## Computed values of change in volume per atom and distance to the site's neighbours for point defects in crystals that contain selenium

For 10 point defects in crystals that contain selenium, the change in volume per atom and distance to the site's neighbours given below were calculated with rev-vdW-DF2, using VASP 6.6.1.

| crystal | crystal structure | defect | change in volume (%) | mean distance to neighbours (Å) |
|---|---|---|---|---|
| Mo2Te3Se | Pmm2 | 25% Bi | 9.98 | 3.0039 |
| SnSe | I4/mmm | 6.25% Al, +0.75% biaxial strain in the (001) plane | -0.40 | 2.8602 |
| Mo4Te7Se | Pm | 25% Al | 3.41 | 2.7627 |
| VMoTe3Se | P3m1 | Sb-doped, cell of 24 atoms | -1.72 | 2.7608 |
| NbW3SeS7 | P3m1 | As-doped, cell of 36 atoms | 0.54 | 2.6716 |
| Se | P3_121 | Sb-doped, cell of 27 atoms | -0.42 | 2.6665 |
| HfReSe2S2 | P-6m2 | As-doped, +2.4% biaxial strain in the (0001) plane, cell of 24 atoms | -0.85 | 2.6641 |
| TiPtTe2Se2 | P-3m1 | Rh-doped, cell of 24 atoms | -0.65 | 2.6325 |
| WMo3Te4Se4 | P3m1 | S-doped, cell of 48 atoms | -0.79 | 2.4206 |
| InSe | P6_3/mmc | 25% Co | -15.06 | 2.3307 |

Crystals with a larger change in volume per atom generally have a larger distance to the site's neighbours as well. Although Rh-doped TiPtTe2Se2 has a larger change in volume per atom than Sb-doped VMoTe3Se (-0.65 % and -1.72 %), its distance to the site's neighbours of 2.6325 Å is smaller than the 2.7608 Å of Sb-doped VMoTe3Se.